The work function, surface energy and mean nearest-neighbour distance shown here were calculated for 9 films with (11-20) faces with the unnamed code at the PBEsol level.

\begin{tabular}{lrrrrr}
\hline
crystal & crystal structure & film & work function (eV) & surface energy (J/m²) & mean nearest-neighbour distance (Å) \\
\hline
SnPb2Se3(11-20) & P-3m1 & 6.4 Å & 4.113 & 0.6 & 2.890 \\
ScInCu(11-20) & P6\_3/mmc & 9.0 Å & 4.349 & 1.5 & 2.688 \\
CaMgSi2Ge2(11-20) & R3m & 3.8 Å & 4.031 & 0.8 & 2.526 \\
WSi2(11-20) & P6\_222 & 9.9 Å & 4.618 & 2.3 & 2.523 \\
FeCoNi(11-20) & P3m1 & 6.2 Å & 4.444 & 2.7 & 2.366 \\
FeCo6(11-20) & R-3m & 6.1 Å & 4.529 & 2.9 & 2.363 \\
CoSe(11-20) & NiAs type & 3.5 Å & 4.500 & 0.2 & 2.301 \\
MgZn2N2(11-20) & P-3m1 & 5.0 Å & 4.913 & 1.9 & 2.037 \\
CoAgO2(11-20) & P6\_3/mmc & 5.7 Å & 4.475 & 1.5 & 1.891 \\
\hline
\end{tabular}

MgZn2N2(11-20) has the largest work function in the table (4.913 eV), and CaMgSi2Ge2(11-20) has the smallest work function (4.031 eV). Work function and mean nearest-neighbour distance mostly change in opposite directions, with larger work functions going along with smaller mean nearest-neighbour distances.

WSi2(11-20) and CoAgO2(11-20) go against this. WSi2(11-20) has the larger work function (4.618 eV against 4.475 eV), yet its mean nearest-neighbour distance, 2.523 Å, is larger than that of CoAgO2(11-20), 1.891 Å. Similar work function does not mean similar mean nearest-neighbour distance: FeCoNi(11-20) and CoAgO2(11-20) have work functions of 4.444 eV and 4.475 eV, yet mean nearest-neighbour distances of 2.366 Å and 1.891 Å.